We calculated the band gaps of 7 crystals of space group C2/c with r2SCAN. The calculations were run in the unnamed plane-wave code. The results are in the table. The mean atomic mass is fixed by the formula. The calculations do not change it.

```
crystal    mean atomic mass (u)  band gap (eV)
SrC2                      37.21           2.53
SiO2                      20.03           6.53
P3N5                      20.37           4.15
Nb2O5                     37.97           3.06
CaFeSi2O6                 24.81           0.82
BaC2                      53.78           2.32
CF4                       17.60          10.44
```

- CF4 has the largest band gap in the table, at 10.44 eV. CaFeSi2O6 has the smallest band gap, at 0.82 eV.
- In most cases, a larger band gap goes with a lower mean atomic mass. There may be exceptions.
- Compare Nb2O5 with CaFeSi2O6. The band gap is larger for Nb2O5 (3.06 eV) than for CaFeSi2O6 (0.82 eV). But the mean atomic mass of Nb2O5 (37.97 u) is higher than that of CaFeSi2O6 (24.81 u).